## The change in volume per atom, gap between filled and empty levels and distance to the site's neighbours of magnesium-doped crystals

For 16 magnesium-doped crystals, we calculated the change in volume per atom, gap between filled and empty levels and distance to the site's neighbours with HSE06, using the unnamed plane-wave code. The results are collected in the table below.

```
crystal        crystal structure                      defect  change in volume (%)  gap between filled and empty levels (eV)  mean distance to neighbours (Å)
Na2Ge3P3                    C2/m  Mg-doped, cell of 32 atoms                  −1.0                                      0.00                           3.3158
PbSe                   rock salt  Mg-doped, cell of 32 atoms                  −1.7                                      0.76                           2.8880
GaInTe2                   I4/mcm  Mg-doped, cell of 32 atoms                  −2.3                                      0.00                           2.7935
PbS                    rock salt  Mg-doped, cell of 32 atoms                  −2.0                                      0.84                           2.7690
ZnTe                    wurtzite  Mg-doped, cell of 36 atoms                   0.9                                      2.20                           2.7644
CdAg2GeTe2Se2                 C2  Mg-doped, cell of 32 atoms                   0.8                                      0.00                           2.7040
SrTiO3                    I4/mcm  Mg-doped, cell of 40 atoms                  −1.7                                      3.61                           2.6973
BaSi2                       Pnma  Mg-doped, cell of 24 atoms                   0.6                                      0.81                           2.6824
CdSe                 zinc blende  Mg-doped, cell of 32 atoms                  −0.6                                      1.59                           2.5876
InCuSe2                    I-42d  Mg-doped, cell of 32 atoms                  −0.8                                      0.00                           2.5704
Cu2ZnSnSe4                 I-42m  Mg-doped, cell of 40 atoms                  −0.6                                      0.00                           2.5593
Al4Ga2As3P3                 P3m1  Mg-doped, cell of 48 atoms                   0.7                                      0.00                           2.4910
ZrO2                      P2_1/c  Mg-doped, cell of 24 atoms                  −0.3                                      1.89                           2.1725
LiO                     P6_3/mmc  Mg-doped, cell of 32 atoms                   2.9                                      0.28                           1.9940
SiO2                      P3_221  Mg-doped, cell of 27 atoms                   7.4                                      2.10                           1.9106
Ba2CuO2F                    R-3m  Mg-doped, cell of 42 atoms                   0.6                                      0.74                           1.8744
```

Comparing the gap between filled and empty levels with the change in volume per atom, no clear trend emerges across these crystals. Splitting the table, we find a mean gap between filled and empty levels of 1.72 eV for the 5 crystals that contain oxygen and of 0.56 eV for all others.